**Table of volume per atom and density for crystals of space group P4_322**

We calculated the volume per atom and density of 11 crystals of space group P4_322 with PBE as implemented in VASP, and the values are collected in the table. Unlike the other columns, the mean atomic mass was derived from the chemical formula rather than from the calculations.

```
crystal,mean atomic mass (u),volume per atom (Å³),density (g/cm³)
InP,72.90,21.31,5.68
InAs,94.87,24.00,6.56
BeS,20.54,14.67,2.33
Ge,72.63,27.84,4.33
As,74.92,28.57,4.36
Be,9.01,9.95,1.50
CdTe,120.00,33.60,5.93
BN,12.41,6.50,3.17
C,12.01,5.92,3.37
SiGe,50.36,21.90,3.82
Si,28.09,23.12,2.02
```

Crystals with a larger volume per atom generally had a higher mean atomic mass, although the trend was not strict. An exception was Si, whose volume per atom of 23.12 Å³ exceeded the 21.31 Å³ of InP, while its mean atomic mass of 28.09 u was lower than the 72.90 u of InP. The largest volume per atom in the set belonged to CdTe, at 33.60 Å³, while C had the smallest volume per atom, at 5.92 Å³.